**Computed band gap and mean nearest-neighbour distance in crystals of space group P2_1/c**

Below are 13 crystals of space group P2_1/c. Their band gap and mean nearest-neighbour distance come from PBEsol calculations run in VASP 6.6.1.

| crystal | band gap (eV) | mean nearest-neighbour distance (Å) |
|---|---|---|
| TaSeN | 0.0 | 2.22 |
| VO2 | 0.0 | 1.92 |
| La2YScO6 | 4.2 | 2.17 |
| LuPO4 | 5.6 | 1.67 |
| LiSb3O8 | 1.1 | 1.98 |
| TiIrO4 | 0.0 | 1.95 |
| Sr2CaWO6 | 3.1 | 2.08 |
| SrBiO3 | 0.4 | 2.22 |
| K2SnCl6 | 2.9 | 2.61 |
| Sr2ZnWO6 | 3.0 | 2.06 |
| BaSnS2 | 1.6 | 2.69 |
| PbS2O5 | 3.6 | 1.66 |
| CdP4 | 0.2 | 2.27 |

Sorted by mean nearest-neighbour distance, the crystals show no clear pattern in their band gaps.